Below are the volume per atom, minimum optical phonon frequency, longitudinal speed of sound and Debye temperature of 18 crystals of space group C2/m that contain oxygen. All values were calculated with MACE-MPA-0, using MACE.

<table>
<tr><th>crystal</th><th>volume per atom (Å³)</th><th>min. optical phonon at Γ (cm⁻¹)</th><th>longitudinal speed of sound (km/s)</th><th>elastic Debye temperature (K)</th></tr>
<tr><td>Zn6GeO7</td><td>10.7</td><td>−163</td><td>5.8</td><td>434</td></tr>
<tr><td>LiCu7O4</td><td>13.1</td><td>48</td><td>4.6</td><td>212</td></tr>
<tr><td>Li4MgCdO4</td><td>11.4</td><td>74</td><td>6.3</td><td>514</td></tr>
<tr><td>Hf4TiO10</td><td>10.6</td><td>−146</td><td>6.3</td><td>502</td></tr>
<tr><td>MgTa2O6</td><td>12.8</td><td>−97</td><td>5.0</td><td>381</td></tr>
<tr><td>Y2ScAu3O6</td><td>16.2</td><td>45</td><td>4.6</td><td>284</td></tr>
<tr><td>Ba2Sn3O8</td><td>16.8</td><td>89</td><td>4.9</td><td>317</td></tr>
<tr><td>AlGa2Ag3O6</td><td>12.2</td><td>91</td><td>5.8</td><td>434</td></tr>
<tr><td>In3Ag5O4</td><td>19.8</td><td>−51</td><td>2.5</td><td>124</td></tr>
<tr><td>Ge3PbO8</td><td>10.9</td><td>90</td><td>6.5</td><td>549</td></tr>
<tr><td>MgAs2O6</td><td>13.0</td><td>93</td><td>5.1</td><td>435</td></tr>
<tr><td>Sr2RuSnO6</td><td>13.3</td><td>79</td><td>5.7</td><td>390</td></tr>
<tr><td>Mg4SiGeO8</td><td>10.4</td><td>154</td><td>8.2</td><td>697</td></tr>
<tr><td>Mg4ZnO5</td><td>9.7</td><td>136</td><td>8.3</td><td>759</td></tr>
<tr><td>Mg6ZnCdO8</td><td>10.2</td><td>91</td><td>7.5</td><td>648</td></tr>
<tr><td>La4AlCuO8</td><td>13.9</td><td>−89</td><td>5.3</td><td>383</td></tr>
<tr><td>HfSiSn2O8</td><td>11.3</td><td>101</td><td>6.9</td><td>566</td></tr>
<tr><td>NaLa3Au2O6</td><td>19.8</td><td>−56</td><td>4.2</td><td>251</td></tr>
</table>

In most cases, a crystal whose volume per atom is larger has a lower longitudinal speed of sound. Sr2RuSnO6 and MgTa2O6 run against this tendency. Sr2RuSnO6 has the larger volume per atom, 13.3 Å³ against 12.8 Å³, but its longitudinal speed of sound, 5.7 km/s, is higher than the 5.0 km/s of MgTa2O6. The same deviation also occurs for HfSiSn2O8 and Hf4TiO10. With 11.3 Å³, HfSiSn2O8 has the larger volume per atom of the two (Hf4TiO10: 10.6 Å³), yet its longitudinal speed of sound of 6.9 km/s is higher than the 6.3 km/s of Hf4TiO10.

Negative values in the phonon table are to be read as imaginary frequencies. They indicate that this form of the structure is not stable. These results do not establish that each crystal can be made. Some of the structures exist only on paper.